Calculations with MACE-MPA-0 in MACE gave the lattice parameter a, Debye temperature, density and elastic constant C12 listed here for 12 crystals with the rock-salt structure.

| crystal | a (Å) | elastic Debye temperature (K) | density (g/cm³) | C12 (GPa) |
|---|---|---|---|---|
| TaC | 4.4698 | 572 | 14.352 | 204.44 |
| NiH | 3.7260 | 500 | 7.666 | 163.50 |
| GaN | 4.2645 | 618 | 7.171 | 160.36 |
| SnN | 4.9064 | 382 | 7.463 | 106.12 |
| LaN | 5.3009 | 377 | 6.819 | 88.96 |
| ZnS | 5.0925 | 400 | 4.901 | 61.01 |
| CdS | 5.5061 | 279 | 5.749 | 50.07 |
| GaP | 5.1249 | 431 | 4.969 | 34.93 |
| GaAs | 5.3326 | 295 | 6.336 | 33.64 |
| LaSe | 6.1007 | 246 | 6.373 | 19.69 |
| EuTe | 6.5259 | 193 | 6.681 | 10.67 |
| TaSi | 5.0733 | 401 | 10.634 | -48.85 |

At the top of the range in elastic constant C12 stood TaC with 204.44 GPa, and at the bottom TaSi with -48.85 GPa. Crystals with a larger lattice parameter a mostly had a lower elastic constant C12. A counterexample was CdS compared with TaSi. Its lattice parameter a of 5.5061 Å exceeded the 5.0733 Å of TaSi, but its elastic constant C12 of 50.07 GPa was higher than the -48.85 GPa of TaSi. Along GaN 160.36 GPa, GaP 34.93 GPa, GaAs 33.64 GPa, with one element stepping down its group, each step lowered the elastic constant C12.